Table of density and mean nearest-neighbour distance for crystals of space group P4_2/mnm that contain oxygen

We ran PBE calculations in VASP 6.6.1 for 9 crystals of space group P4_2/mnm that contain oxygen. The table shows the resulting density and mean nearest-neighbour distance.

| crystal | density (g/cm³) | mean nearest-neighbour distance (Å) |
|---|---|---|
| CrO2 | 4.82 | 1.9090 |
| BeO | 2.85 | 1.6276 |
| Cs3PtO2 | 5.73 | 2.4913 |
| VO2 | 4.60 | 1.9254 |
| SeO2 | 5.05 | 2.0577 |
| CuBi2O6 | 8.01 | 2.0775 |
| MgTa2O6 | 7.59 | 2.0053 |
| MgO | 2.63 | 1.9689 |
| PbO2 | 8.92 | 2.2084 |

Crystals with a larger mean nearest-neighbour distance tend to have a higher density as well. Compare Cs3PtO2 (mean nearest-neighbour distance 2.4913 Å, density 5.73 g/cm³) with CuBi2O6 (mean nearest-neighbour distance 2.0775 Å, density 8.01 g/cm³). Cs3PtO2 has the larger mean nearest-neighbour distance, yet the lower density. Compare SeO2 and CuBi2O6. The mean nearest-neighbour distance is nearly equal (2.0577 Å and 2.0775 Å). The density, however, is 5.05 g/cm³ and 8.01 g/cm³. Of all crystals in the table, Cs3PtO2 has the largest mean nearest-neighbour distance (2.4913 Å). BeO has the smallest mean nearest-neighbour distance (1.6276 Å).